# Table of volume per atom and density for crystals of space group P6_3mc

For 11 crystals of space group P6_3mc, the table gives the volume per atom and density as calculated with LAK in VASP. The formula gives the mean atomic mass directly, independent of the calculations.

<table>
<tr><th>crystal</th><th>volume per atom (Å³)</th><th>density (g/cm³)</th><th>mean atomic mass (u)</th></tr>
<tr><td>KSnP</td><td>30.47</td><td>3.43</td><td>62.9</td></tr>
<tr><td>SnC</td><td>16.62</td><td>6.53</td><td>65.4</td></tr>
<tr><td>MgS</td><td>22.66</td><td>2.07</td><td>28.2</td></tr>
<tr><td>CuCSN</td><td>17.71</td><td>2.85</td><td>30.4</td></tr>
<tr><td>ZnS</td><td>20.34</td><td>3.98</td><td>48.7</td></tr>
<tr><td>CsSnP</td><td>35.46</td><td>4.41</td><td>94.2</td></tr>
<tr><td>CuTeCN</td><td>24.54</td><td>3.67</td><td>54.3</td></tr>
<tr><td>Ga4SbP3</td><td>23.14</td><td>4.43</td><td>61.7</td></tr>
<tr><td>TiSiC2</td><td>11.96</td><td>3.47</td><td>25.0</td></tr>
<tr><td>CdS</td><td>26.64</td><td>4.50</td><td>72.2</td></tr>
<tr><td>SiC</td><td>10.40</td><td>3.20</td><td>20.0</td></tr>
</table>

- The volume per atom ranges from 10.40 Å³ for SiC to 35.46 Å³ for CsSnP.
- Where the volume per atom is larger, the mean atomic mass tends to be higher too.
- Compare MgS and SnC. The volume per atom of MgS is larger, 22.66 Å³ against 16.62 Å³, but its mean atomic mass is lower: 28.2 u against 65.4 u.
- On average, the volume per atom is 29.69 Å³ for the 3 crystals that contain phosphorus and 18.86 Å³ for the others.